The table lists the Poisson's ratio, density and maximum zone-centre phonon frequency without LO shift of 10 crystals of the CsCl type, calculated with LDA in SIESTA.

| crystal | Poisson's ratio | density (g/cm³) | max. phonon at Γ, no LO shift (cm⁻¹) |
|---|---|---|---|
| LiMg | 0.226 | 1.4 | 355.27 |
| AlCo | 0.243 | 6.5 | 351.45 |
| AlNi | 0.298 | 6.2 | 314.92 |
| MgAg | 0.306 | 6.4 | 223.35 |
| ZnCo | 0.315 | 9.5 | 285.00 |
| ZrRu | 0.317 | 9.6 | 199.49 |
| MgAu | 0.331 | 10.9 | 221.53 |
| ScRu | 0.340 | 7.8 | 224.27 |
| CuPd | 0.366 | 11.2 | 227.30 |
| HfCu | 0.399 | 12.9 | 161.14 |

- Of all entries, HfCu has the highest Poisson's ratio, 0.399, and LiMg the lowest, 0.226.
- As a tendency, the density grows with the Poisson's ratio across these crystals.
- The tendency does not hold for ScRu and ZrRu. With 0.340 against 0.317, ScRu leads in Poisson's ratio, while its density of 7.8 g/cm³ is lower than the 9.6 g/cm³ of ZrRu.